A table of maximum gap near the Fermi level and change in volume per atom for point defects in crystals that contain selenium

The 9 point defects in crystals that contain selenium in the table were treated with PBE+D3(BJ) in GPAW, and their maximum gap near the Fermi level and change in volume per atom are given as calculated.

```
crystal    crystal structure                                              defect  max. gap near the Fermi level (eV)  change in volume (%)
GaSe                  P6_3mc                          Zn-doped, cell of 48 atoms                                0.51                  -0.8
Ga2TeSe                P-6m2                           S-doped, cell of 32 atoms                                0.38                  -1.7
WMoSe2S2                  Pm                                              25% Cl                                0.38                  -1.0
In2SeS                 P-6m2  6.25% Si, +0.8% biaxial strain in the (0001) plane                                0.29                  -0.8
WMoTe2Se2              P-6m2                           P-doped, cell of 24 atoms                                0.21                  -1.6
GaInSeS                   Cm                          Sb-doped, cell of 36 atoms                                0.51                   1.3
Ga4Se3S                 P3m1                                             8.33% I                                0.65                   2.2
Sn4Se3S5                P3m1                                            11.1% Br                                0.45                   0.5
MoSeS                   P3m1                                             8.33% V                                0.26                  -0.9
```

Ordered by change in volume per atom, the crystals fall roughly into the same order of maximum gap near the Fermi level. The trend does not hold for MoSeS with 8.33% V relative to S-doped Ga2TeSe. The change in volume per atom is larger for MoSeS with 8.33% V (-0.9 %) than for S-doped Ga2TeSe (-1.7 %), while the maximum gap near the Fermi level is smaller for MoSeS with 8.33% V (0.26 eV) than for S-doped Ga2TeSe (0.38 eV).

No crystal in the table exceeds Ga4Se3S with 8.33% I in maximum gap near the Fermi level, at 0.65 eV, and none falls below P-doped WMoTe2Se2, at 0.21 eV. Averaged over the 4 crystals that contain gallium, the maximum gap near the Fermi level is 0.51 eV, against 0.32 eV for the rest.